# Summary of maximum gap near the Fermi level and maximum atomic spin moment across point defects in crystals that contain oxygen

The table below gives the maximum gap near the Fermi level and maximum atomic spin moment of 10 point defects in crystals that contain oxygen, all calculated with HSE06 in the unnamed code. For the geometries, I used structures that had been relaxed with PBE beforehand.

| crystal | crystal structure | defect | max. gap near the Fermi level (eV) | max. spin moment of an atom (μB) |
|---|---|---|---|---|
| Mn3O4 | I4_1/amd | N-doped, cell of 28 atoms | 1.49 | 4.0 |
| ZrHfSi2O8 | I-4 | Si vacancy (site 2 of 2), cell of 59 atoms | 3.13 | 0.8 |
| La2O3 | P-3m1 | N-doped, cell of 30 atoms | 3.69 | 0.7 |
| Zr3TiO8 | I-42m | Li interstitial, cell of 25 atoms | 3.33 | 0.7 |
| TaAlN2O | Cc | Al vacancy, cell of 39 atoms | 1.83 | 0.6 |
| ZnO | wurtzite | N-doped, cell of 36 atoms | 1.66 | 0.4 |
| Ba3HfTi2O9 | Pmm2 | Hf-on-Ba antisite (site 2 of 2), cell of 30 atoms | 3.08 | 0.3 |
| SnO2 | Pbcn | In-doped, cell of 24 atoms | 2.08 | 0.2 |
| LuScSi2O7 | C2 | Cd-doped, cell of 44 atoms | 5.66 | 0.2 |
| LaCuO2 | R-3m | Cu interstitial, −1.5% biaxial strain in the (0001) plane, cell of 29 atoms | 1.98 | 0.1 |

As far as this table goes, knowing the maximum atomic spin moment of a crystal tells you little about its maximum gap near the Fermi level. Cd-doped LuScSi2O7 has the largest maximum gap near the Fermi level in the table, at 5.66 eV, and N-doped Mn3O4 the smallest, at 1.49 eV.